In this example we consider 16 point defects in crystals that contain zirconium. For each of them the maximum gap near the Fermi level and substitution energy were calculated at the PBE level using VASP, and the results are collected in the following table.

| crystal | crystal structure | defect | max. gap near the Fermi level (eV) | substitution energy (eV) |
|---|---|---|---|---|
| Zr3Hf3N4O6 | Cm | Si-doped, cell of 32 atoms | 0.811 | 6.1 |
| ZrTiSn2O6 | R3m | In-doped, cell of 40 atoms | 2.041 | 6.5 |
| Sr2ZrHfO6 | I4/m | F-doped, cell of 30 atoms | 3.960 | 1.4 |
| Ba2SrZr2SnO9 | Cmmm | Cl-doped, cell of 30 atoms | 2.335 | 3.9 |
| Ba2ZrTiO6 | P4mm | Cl-doped, cell of 40 atoms | 2.466 | 4.5 |
| ZrHf2Se4S2 | – | Nb-doped, sheet, cell of 27 atoms | 0.236 | 2.0 |
| ZrTi2Pb3O9 | P4mm | Li-doped, cell of 30 atoms | 1.943 | 0.1 |
| ZrO2 | P4_2/nmc | Sc-doped, cell of 24 atoms | 3.948 | 2.7 |
| ZrTiGe2O8 | Immm | Bi-doped, cell of 36 atoms | 0.416 | 2.6 |
| ZrHfTi2O8 | Pmm2 | F-doped, cell of 24 atoms | 2.493 | 0.1 |
| Zr2SiGeO8 | I-4 | Bi-doped, cell of 24 atoms | 3.042 | 8.1 |
| ZrHfGe2O8 | I-4 | Nb-doped, cell of 24 atoms | 3.190 | −2.0 |
| Y4ZrHfO10 | Amm2 | Ca-doped, cell of 32 atoms | 4.435 | 4.0 |
| ZrHfO4 | P2_1 | Y-doped, cell of 24 atoms | 3.946 | 2.2 |
| Zr2Rh2BiSb | R3m | Pb-doped, cell of 24 atoms | 0.996 | 0.9 |
| ZrTiPb2O6 | Pmm2 | P-doped, cell of 30 atoms | 1.133 | 5.1 |

If we compare maximum gap near the Fermi level and substitution energy, no consistent pattern emerges in this set. The substitution energy ranges from −2.0 eV for Nb-doped ZrHfGe2O8 to 8.1 eV for Bi-doped Zr2SiGeO8.

Each defect is neutral, and its energy is taken relative to the pure elements, with which atoms are exchanged.